### Computed mean nearest-neighbour distance and surface energy for films with (010) faces

The following table gives mean nearest-neighbour distance and surface energy for 12 films with (010) faces. The values were obtained from MACE-MPA-0 calculations performed with MACE.

<table>
<tr><th>crystal</th><th>crystal structure</th><th>film</th><th>mean nearest-neighbour distance (Å)</th><th>surface energy (J/m²)</th></tr>
<tr><td>Sc2TiSiO7(010)</td><td>Cm</td><td>4.4 Å</td><td>1.785</td><td>1.42</td></tr>
<tr><td>TiO2(010)</td><td>Pbca</td><td>9.2 Å</td><td>1.843</td><td>0.74</td></tr>
<tr><td>YTaO4(010)</td><td>P2/c</td><td>11.1 Å</td><td>1.974</td><td>0.60</td></tr>
<tr><td>ZrO2(010)</td><td>P2_1/c</td><td>7.9 Å</td><td>2.045</td><td>2.15</td></tr>
<tr><td>CuAsS(010)</td><td>Pnma</td><td>7.7 Å</td><td>2.260</td><td>0.28</td></tr>
<tr><td>NiPtSiGe(010)</td><td>P2_1/m</td><td>7.2 Å</td><td>2.345</td><td>1.32</td></tr>
<tr><td>NiPdGe2(010)</td><td>P2_1/m</td><td>7.1 Å</td><td>2.388</td><td>1.14</td></tr>
<tr><td>Al2Ga3Sb3As2(010)</td><td>Cm</td><td>6.3 Å</td><td>2.511</td><td>0.48</td></tr>
<tr><td>VNiPt(010)</td><td>Imm2</td><td>7.3 Å</td><td>2.532</td><td>2.54</td></tr>
<tr><td>Ga(010)</td><td>Cmce</td><td>19.1 Å</td><td>2.570</td><td>0.60</td></tr>
<tr><td>HgPd2Pt(010)</td><td>C2/m</td><td>5.8 Å</td><td>2.727</td><td>1.27</td></tr>
<tr><td>AuPdSn8(010)</td><td>C222</td><td>11.7 Å</td><td>2.817</td><td>0.35</td></tr>
</table>

For these crystals, surface energy and mean nearest-neighbour distance vary largely independently of one another. In terms of surface energy, VNiPt(010) (2.54 J/m²) and CuAsS(010) (0.28 J/m²) mark the two ends of the range. Of the crystals listed, 3 contain platinum. Their mean surface energy is 1.71 J/m², while that of the others is 0.86 J/m².